Here are 10 crystals that contain chlorine with their band gaps. The values were calculated with LDA, using SIESTA. For the crystal structures, a relaxation with another method, PBE+D3(BJ), was done first. The mean atomic mass column did not need any calculation, since it comes straight from the chemical formula.

| crystal | structure | mean atomic mass (u) | band gap (eV) |
|---|---|---|---|
| SiPbCl6 | P312 | 56.00 | 3.36 |
| ScAuCl4 | C2/m | 63.95 | 0.99 |
| Re3Se4Cl | P-1 | 113.75 | 0.96 |
| ZrCl2 | R3m | 54.04 | 0.80 |
| Ti2AsPCl2 | Pm | 45.42 | 0.60 |
| VCuPCl | Pmm2 | 45.23 | 0.00 |
| VWAs2Cl2 | P-6m2 | 75.92 | 0.00 |
| LiZr4N4Cl4 | R-3m | 43.82 | 0.00 |
| InAuCl4 | R-3m | 75.60 | 0.00 |
| Zr2AlPd3Cl2 | I-4m2 | 74.95 | 0.00 |

I could not find any clear connection between the band gap and the mean atomic mass in these crystals.

Expect LDA band gaps to be smaller than what is measured, as is usually the case.